### Table of surface energy and density of states near the Fermi level for films that contain carbon

Consider 17 films that contain carbon. For each of them, surface energy and density of states near the Fermi level were calculated with PBE, using CP2K 2026.2, and the results are collected in the table.

```
crystal           crystal structure    film  surface energy (J/m²)  DOS within 0.2 eV of the Fermi level (states/eV per atom)
Zr2HfCN2(010)                  Imm2   6.9 Å                   1.56                                                       0.24
Ti2NbCN2(001)                  Immm   9.1 Å                   2.38                                                       0.45
Ti2C(11-20)                    R-3m   4.6 Å                   2.90                                                       1.18
V2AlC(10-10)               P6_3/mmc   7.6 Å                   3.06                                                       0.91
WSiC2(11-20)                    R3m   7.8 Å                   1.93                                                       0.41
Nb6C5(110)                     C2/m  13.6 Å                   2.73                                                       0.44
YCoC2(010)                     Amm2  11.3 Å                   2.32                                                       0.40
NbC(001)                  rock salt   9.0 Å                   1.41                                                       0.38
ZrTaCN(11-20)                   R3m   6.4 Å                   2.88                                                       0.43
TiTaC2(11-20)                  R-3m   6.2 Å                   3.61                                                       0.60
HfTaNb2C3(11-20)                R3m   6.3 Å                   3.04                                                       0.53
Zr2CN(110)                   P4/mmm   7.0 Å                   1.45                                                       0.28
TaC(11-20)                 P6_3/mmc   7.4 Å                   2.47                                                       0.55
TiTa2C3(001)                   Immm   9.4 Å                   3.77                                                       0.36
Nb3CN2(11-20)                 P-6m2   4.5 Å                   2.83                                                       0.82
SiSn2C(11-20)                  P3m1   5.9 Å                   0.74                                                       0.63
Y2C(11-20)                     R-3m   3.6 Å                   1.11                                                       0.91
```

Within this table, surface energy and density of states near the Fermi level show no clear relation. Reading down the column, Ti2C(11-20) has the highest density of states near the Fermi level, 1.18 states/eV per atom, and Zr2HfCN2(010) the lowest, 0.24 states/eV per atom. Similar surface energy does not guarantee similar density of states near the Fermi level, as Ti2C(11-20) (2.90 J/m², 1.18 states/eV per atom) and ZrTaCN(11-20) (2.88 J/m², 0.43 states/eV per atom) show.